Crystals that contain magnesium: minimum direct gap, effective electron mass and density

Below you will find 13 crystals that contain magnesium, each with its minimum direct gap, effective electron mass and density. These numbers were calculated, not measured: the method is r2SCAN, and the program is VASP. Keep in mind that calculations like these don't tell us whether all of these crystals can actually be made. Some of them exist only on paper.

| crystal | structure | minimum direct gap (eV) | electron mass (mₑ) | density (g/cm³) |
|---|---|---|---|---|
| Mg2HfGeO6 | Cc | 3.91 | 0.425 | 5.20 |
| MgCdHgS3 | P3m1 | 1.14 | 0.147 | 4.86 |
| Mg2PbS3 | P-3m1 | 2.46 | 0.420 | 4.77 |
| SrMgTe2 | P4/mmm | 0.99 | 0.216 | 4.65 |
| Na2Mg2SbP | P4mm | 1.35 | 0.291 | 2.83 |
| Mg3Cd3Te5Se | P3m1 | 1.20 | 0.173 | 4.68 |
| MgZn2CdO4 | Amm2 | 1.15 | 0.229 | 5.10 |
| LaYMgO4 | I4mm | 3.33 | 0.545 | 5.89 |
| CaMg2As2 | P-3m1 | 2.33 | 0.387 | 3.40 |
| Mg2Sc3AlO8 | R-3m | 4.78 | 1.053 | 3.53 |
| KMg4As2P | P4/mmm | 1.74 | 0.404 | 2.67 |
| MgGaInO4 | R3m | 2.85 | 0.268 | 5.56 |
| Mg4CdSe2S3 | R3m | 2.77 | 0.259 | 3.14 |

The largest effective electron mass belongs to Mg2Sc3AlO8 (1.053 mₑ), and the smallest to MgCdHgS3 (0.147 mₑ). Crystals with a larger minimum direct gap mostly have a larger effective electron mass as well. Here is one case that does not fit: the minimum direct gap is 2.85 eV for MgGaInO4 and 1.74 eV for KMg4As2P, while the effective electron mass is 0.268 mₑ for MgGaInO4 and 0.404 mₑ for KMg4As2P, so MgGaInO4 has the smaller effective electron mass of the two.